**Calculated maximum atomic spin moments of crystals of three elements**

For 6 crystals of three elements, the maximum atomic spin moments below were calculated with LDA using FLEUR. The structures used here are those relaxed with PBEsol. Unlike the other columns, the mean atomic mass comes from the formula alone.

| crystal | structure | mean atomic mass (u) | max. spin moment of an atom (μB) |
|---|---|---|---|
| TiVO4 | P-42_1m | 27 | 0.772 |
| YVAs2 | P4/mmm | 72 | 1.741 |
| Fe5B2P | I4/mcm | 41 | 1.573 |
| LuVIn | Fmm2 | 114 | 1.752 |
| MnMoB2 | I-4m2 | 43 | 1.582 |
| Co2NiRu | Cm | 69 | 0.980 |

Of these crystals, LuVIn has the largest maximum atomic spin moment, at 1.752 μB, and TiVO4 the smallest maximum atomic spin moment, at 0.772 μB. Where the mean atomic mass is higher, the maximum atomic spin moment is mostly larger as well. The tendency fails for Co2NiRu compared with Fe5B2P: mean atomic mass 69 u against 41 u, yet maximum atomic spin moment 0.980 μB against 1.573 μB, so its maximum atomic spin moment is smaller despite its higher mean atomic mass.